Below are 9 point defects in crystals that contain oxygen. Their maximum shift of a host atom and defect formation energy were computed at the PBEsol level with VASP 6.6.1.

```
crystal,crystal structure,defect,max. shift of a host atom (Å),defect formation energy (eV)
MgZnO2,R-3m,"Mg-on-Zn antisite, +2.4% biaxial strain in the (0001) plane, cell of 28 atoms",0.024,-2.861
ZnIn2O4,spinel,"F interstitial, cell of 29 atoms",0.110,0.563
SrTiO3,cubic perovskite,"Sr-on-Ti antisite, cell of 40 atoms",0.162,10.426
HfTi3O8,P-4m2,"O vacancy (site 3 of 4), cell of 47 atoms",0.206,5.916
HfO2,P2_1/c,"H interstitial, cell of 25 atoms",0.232,2.355
Ba2ZrHfO6,P4/mmm,"Hf-on-Ba antisite, cell of 30 atoms",0.367,4.377
Li2NbCo3O8,R-3m,"O interstitial, cell of 29 atoms",0.771,1.079
Sc2GaInO6,P-3m1,"Cu interstitial, cell of 31 atoms",0.811,1.690
HfZn4SiO8,I-4,"Si interstitial, cell of 29 atoms",1.277,2.208
```

The largest maximum shift of a host atom in the table belongs to the Si interstitial in HfZn4SiO8, at 1.277 Å. The smallest belongs to the Mg-on-Zn antisite in MgZnO2, at 0.024 Å. Sorting by the maximum shift of a host atom does not put the defect formation energy in any clear order. The two quantities appear unrelated here.